Crystals that contain titanium: minimum optical phonon frequency and maximum zone-centre phonon frequency without LO shift

Shown below are 8 crystals that contain titanium with their minimum optical phonon frequency and maximum zone-centre phonon frequency without LO shift. All values were calculated with PET-OMat-S using UPET 0.3.1.

<table>
<tr><th>crystal</th><th>min. optical phonon at Γ (cm⁻¹)</th><th>max. phonon at Γ, no LO shift (cm⁻¹)</th></tr>
<tr><td>TiMoSi2 (Pmm2)</td><td>179</td><td>425.6</td></tr>
<tr><td>HfTi4C2N3 (Imm2)</td><td>133</td><td>663.2</td></tr>
<tr><td>ZrTi2CoSi4 (Pm)</td><td>127</td><td>448.9</td></tr>
<tr><td>Zr2HfTiO8 (C222)</td><td>101</td><td>791.3</td></tr>
<tr><td>TiMnZnPb (Pmm2)</td><td>62</td><td>207.5</td></tr>
<tr><td>CaTiO3 (R3m)</td><td>41</td><td>617.1</td></tr>
<tr><td>TiVWC (P6_3mc)</td><td>-43</td><td>664.4</td></tr>
<tr><td>TiPd5 (F-43m)</td><td>-67</td><td>346.5</td></tr>
</table>

Among these crystals, the minimum optical phonon frequency is highest for TiMoSi2 and lowest for TiPd5, at 179 cm⁻¹ and -67 cm⁻¹ respectively. The minimum optical phonon frequency does not follow the maximum zone-centre phonon frequency without LO shift in any clear way for these crystals. The maximum zone-centre phonon frequency without LO shift does not settle the minimum optical phonon frequency, as HfTi4C2N3 and TiVWC show. Their maximum zone-centre phonon frequency without LO shift is close (663.2 cm⁻¹ against 664.4 cm⁻¹), while their minimum optical phonon frequency is 133 cm⁻¹ against -43 cm⁻¹.

A negative entry in the phonon table should be read as an imaginary frequency. Such a frequency means that this form of the structure is not stable.